## Computed density and mean nearest-neighbour distance for a set of crystals that contain carbon

This data set lists the density and mean nearest-neighbour distance of 19 crystals that contain carbon, all calculated with rev-vdW-DF2 in Quantum ESPRESSO 7.5.

| crystal | structure | density (g/cm³) | mean nearest-neighbour distance (Å) |
|---|---|---|---|
| YC2 | I4/mmm | 4.559 | 1.6803 |
| SnB4C2 | R3m | 4.678 | 1.7596 |
| Si4GeC5 | R3m | 3.453 | 1.7856 |
| Si7GeC6 | R3m | 3.366 | 1.9304 |
| Ge3C | Imm2 | 5.541 | 2.0302 |
| SiC | NiAs type | 3.928 | 2.0389 |
| GePbC2 | P-6m2 | 6.922 | 2.0421 |
| Ga4C | P-43m | 5.900 | 2.0551 |
| SnC | P-6m2 | 5.730 | 2.0798 |
| Si4Ge2SnC3 | R3m | 4.584 | 2.1013 |
| Hf2Si4Ge3C3 | P3m1 | 6.165 | 2.1103 |
| PtSiSnC | P3m1 | 8.940 | 2.1481 |
| Ge2SnC | P3m1 | 5.984 | 2.1848 |
| VGeSnC | P3m1 | 5.884 | 2.1988 |
| Si5Ge3PbC3 | P3m1 | 5.220 | 2.2096 |
| SiPb4C3 | P3m1 | 8.764 | 2.2769 |
| Ta4Ge3Sn4C5 | P3m1 | 8.321 | 2.3043 |
| Zr2Ge2SnC | P3m1 | 5.830 | 2.4434 |
| SnPbSeC | P3m1 | 6.867 | 2.4764 |

Of all entries, PtSiSnC has the highest density, at 8.940 g/cm³, while Si7GeC6 has the lowest density, at 3.366 g/cm³. The densities and mean nearest-neighbour distances in the table broadly rise together, so that a crystal with a higher density usually also has a larger mean nearest-neighbour distance. An example that runs the other way is GePbC2, whose density of 6.922 g/cm³ is higher than the 5.220 g/cm³ of Si5Ge3PbC3, while its mean nearest-neighbour distance, 2.0421 Å, is smaller than the 2.2096 Å found for Si5Ge3PbC3. With densities of 4.559 g/cm³ and 4.584 g/cm³, YC2 and Si4Ge2SnC3 are almost alike in this respect, yet their mean nearest-neighbour distances differ clearly, at 1.6803 Å and 2.1013 Å.

The calculations say nothing about whether each of these crystals can be made, and a number of them exist only on paper.